**Fermi velocity and volume per atom of crystals of space group R3m**

Values for Fermi velocity and volume per atom of 13 crystals of space group R3m come from PBEsol calculations run in VASP. Mean atomic masses are from the formulas, not from the runs.

| crystal | mean Fermi velocity (×10⁵ m/s) | volume per atom (Å³) | mean atomic mass (u) |
|---|---|---|---|
| CdSnSb2 | 4.75 | 34.4 | 119 |
| AlBiSbAs | 9.75 | 24.8 | 108 |
| ZrAgTeSe | 3.96 | 22.8 | 101 |
| BaHfC2 | 2.00 | 21.1 | 85 |
| CuGeAsTe | 4.58 | 24.2 | 85 |
| NiCuRu2 | 3.32 | 12.4 | 81 |
| ZnPtP2 | 6.57 | 19.0 | 81 |
| GaSbAsN | 5.72 | 19.6 | 70 |
| MnNi2Pd | 2.09 | 11.8 | 70 |
| MnZnSeS | 3.12 | 17.3 | 58 |
| TiMoN2 | 2.40 | 11.8 | 43 |
| VCrSiC | 2.30 | 10.8 | 36 |
| VSiC2 | 2.65 | 10.8 | 26 |

The volume per atom and the mean atomic mass tend to move together: larger volume per atom, higher mean atomic mass. GaSbAsN breaks the pattern relative to NiCuRu2, with a larger volume per atom (19.6 Å³ vs 12.4 Å³) but a lower mean atomic mass (70 u vs 81 u).

Not all of these crystals are known to be makeable, and some exist only as calculations. These results don't settle that.